The ionisation energy, electron affinity, mean nearest-neighbour distance and minimum direct gap of the 14 films that contain iodine in the following table are calculated values, obtained with PBEsol as implemented in VASP.

<table>
<tr><th>crystal</th><th>crystal structure</th><th>film</th><th>ionisation energy (eV)</th><th>electron affinity (eV)</th><th>mean nearest-neighbour distance (Å)</th><th>minimum direct gap (eV)</th></tr>
<tr><td>Rb3I2Br(110)</td><td>P4/mmm</td><td>12.1 Å</td><td>5.094</td><td>1.746</td><td>3.5845</td><td>3.35</td></tr>
<tr><td>LiI(110)</td><td>–</td><td>10 Å, Li at the surface</td><td>5.679</td><td>2.100</td><td>2.8335</td><td>3.58</td></tr>
<tr><td>KInI2(010)</td><td>–</td><td>12 Å, K at the surface</td><td>3.469</td><td>2.152</td><td>3.3398</td><td>1.33</td></tr>
<tr><td>Au4IN(100)</td><td>I-4m2</td><td>7.2 Å</td><td>4.431</td><td>3.878</td><td>2.1668</td><td>0.98</td></tr>
<tr><td>Cd2PI(11-20)</td><td>P3m1</td><td>4.3 Å</td><td>5.690</td><td>3.427</td><td>2.5377</td><td>2.57</td></tr>
<tr><td>KI(001)</td><td>rock salt</td><td>7.0 Å</td><td>5.799</td><td>1.740</td><td>3.4677</td><td>4.06</td></tr>
<tr><td>Li3Cu2I5(001)</td><td>–</td><td>15 Å, Cu at the surface</td><td>5.013</td><td>4.403</td><td>2.7470</td><td>1.74</td></tr>
<tr><td>CaI2(001)</td><td>Pnnm</td><td>11.4 Å</td><td>5.951</td><td>2.510</td><td>3.0305</td><td>3.44</td></tr>
<tr><td>CsI(110)</td><td>CsCl type</td><td>19.1 Å</td><td>4.968</td><td>1.481</td><td>3.8767</td><td>3.49</td></tr>
<tr><td>KIO3(11-20)</td><td>R3m</td><td>12.3 Å</td><td>5.970</td><td>3.221</td><td>2.0135</td><td>2.75</td></tr>
<tr><td>Li3Ag2I5(001)</td><td>–</td><td>15 Å, Ag at the surface</td><td>5.038</td><td>4.180</td><td>2.9247</td><td>2.43</td></tr>
<tr><td>RbKIBr(110)</td><td>P4/mmm</td><td>13.8 Å</td><td>5.795</td><td>1.746</td><td>3.4216</td><td>4.05</td></tr>
<tr><td>AgI(110)</td><td>rock salt</td><td>6.3 Å</td><td>5.120</td><td>4.810</td><td>2.9223</td><td>0.46</td></tr>
<tr><td>PtI2(110)</td><td>P2_1/c</td><td>10.3 Å</td><td>5.360</td><td>4.752</td><td>2.5884</td><td>0.61</td></tr>
</table>

There is a general tendency for the minimum direct gap to be smaller in crystals whose electron affinity is larger. The tendency does not hold for every pair. Cd2PI(11-20) has the larger electron affinity (3.427 eV against 2.152 eV for KInI2(010)), yet its minimum direct gap of 2.57 eV is larger than that of KInI2(010), at 1.33 eV. A further exception concerns Li3Cu2I5(001) and Au4IN(100): Li3Cu2I5(001) has the larger electron affinity of the two, 4.403 eV against 3.878 eV, yet its minimum direct gap is larger than that of Au4IN(100), with 1.74 eV compared with 0.98 eV. A mean electron affinity of 2.215 eV is found for the 4 crystals that contain potassium, against 3.329 eV for all other entries. The electron affinity ranges from 1.481 eV for CsI(110) up to 4.810 eV for AgI(110).